Formation energy and elastic constant C44 of crystals that contain nitrogen

The table lists 12 crystals that contain nitrogen with their formation energy and elastic constant C44. We calculate all values with PET-OMat-S in UPET.

```
crystal            formation energy (eV/atom)  C44 (GPa)
Fe2NCl (P3m1)                          -0.183      31.09
Al2GaIn2N5 (R3m)                       -0.567      70.05
ScGa5N6 (P-4m2)                        -0.677      90.72
NaTiIN (R3m)                           -0.732      18.36
Ti3TlN (Pm-3m)                         -0.789      36.35
Ti3InN4 (Pm-3m)                        -1.043     115.06
TiTaCrN3 (P3m1)                        -1.052     143.47
Ti2Nb3CrN6 (P3m1)                      -1.131     153.10
HfTa2N3 (P-3m1)                        -1.206     162.33
ZrTi2Nb2N5 (R3m)                       -1.426     166.36
ScAlN2 (R-3m)                          -1.545     128.99
Y2Sc5N7 (R-3m)                         -1.876     134.94
```

The elastic constant C44 and the formation energy tend to move in opposite directions. A higher elastic constant C44 usually goes with a lower formation energy. An exception is Ti2Nb3CrN6 against ScAlN2: Ti2Nb3CrN6 has the higher elastic constant C44 of the two (153.10 GPa against 128.99 GPa), yet its formation energy of -1.131 eV/atom is higher than that of ScAlN2 (-1.545 eV/atom). At the top of the formation energy scale stands Fe2NCl, with -0.183 eV/atom. At the bottom stands Y2Sc5N7, with -1.876 eV/atom. The mean formation energy is -1.366 eV/atom for the 3 crystals that contain scandium and -0.903 eV/atom for all others.